Below are calculated values of the refractive index, effective electron mass and minimum direct gap for 7 crystals that contain sulfur. The method is EV93, and the program is VASP. These calculations start from structures relaxed with r2SCAN. The mean atomic mass is not a result of the calculations. It follows from the formula. Whether each crystal can be made is not settled by such calculations. Some of them exist only on paper.

```
crystal             long-wavelength refractive index  electron mass (mₑ)  minimum direct gap (eV)  mean atomic mass (u)
LiGaS2 (I-42d)                                 2.111               0.495                    3.713                  35.2
LiYS2 (I-42d)                                  1.991               0.950                    3.634                  40.0
MgCdSnS3 (P3m1)                                3.041               0.299                    1.587                  58.6
Sr2Cu2SeSF2 (P4mm)                             2.296               0.371                    1.894                  56.4
Sr2Li2SeSF2 (P4mm)                             1.932               0.567                    3.890                  42.3
Mg2CdSeS2 (Cmc2_1)                             2.087               0.277                    3.130                  50.7
LiAlS2 (I-42d)                                 1.991               0.474                    4.284                  24.5
```

The refractive index ranges from 1.932 for Sr2Li2SeSF2 to 3.041 for MgCdSnS3. The table shows an inverse link. A larger minimum direct gap mostly comes with a lower refractive index. LiGaS2 and LiYS2 go against this tendency. The minimum direct gap of LiGaS2 is larger, 3.713 eV against 3.634 eV. Yet its refractive index is higher, 2.111 against 1.991. The 4 crystals that contain lithium have a mean refractive index of 2.006. For the others, the mean is 2.475.